The electron affinity, ionisation energy and band gap shown here for 8 films that contain selenium come from SCAN calculations run in VASP. The structures used here come from an earlier relaxation with PBEsol.

| crystal | crystal structure | film | electron affinity (eV) | ionisation energy (eV) | band gap (eV) |
|---|---|---|---|---|---|
| GeSn2Te2Se(11-20) | P3m1 | 8.5 Å | 4.035 | 4.68 | 0.6 |
| PbSe(001) | rock salt | 18.3 Å | 3.619 | 4.56 | 0.9 |
| ZnCd2SeS2(010) | Imm2 | 6.1 Å | 3.711 | 5.73 | 2.0 |
| Ga2Cu2Te3Se(110) | – | 8 Å, Se at the surface | 3.976 | 5.03 | 1.1 |
| LiBiTeSe(100) | Pmn2_1 | 6.7 Å | 4.366 | 5.06 | 0.7 |
| Zn4CdSe5(11-20) | R3m | 6.1 Å | 3.692 | 5.91 | 2.2 |
| Mg2SeS(010) | Pmmn | 16.0 Å | 2.684 | 5.24 | 2.6 |
| Pt3SeS2(101) | – | 9 Å, Se at the surface | 4.960 | 5.36 | 0.4 |

The band gap ranges from 0.4 eV for Pt3SeS2(101) up to 2.6 eV for Mg2SeS(010). On the whole, a larger band gap goes along with a smaller electron affinity in this table.

ZnCd2SeS2(010) and PbSe(001) go against the trend. With 2.0 eV against 0.9 eV, ZnCd2SeS2(010) has the larger band gap, yet its electron affinity of 3.711 eV is larger than the 3.619 eV of PbSe(001). The mean band gap is 0.8 eV across the 3 crystals that contain tellurium, compared with 1.6 eV across the others.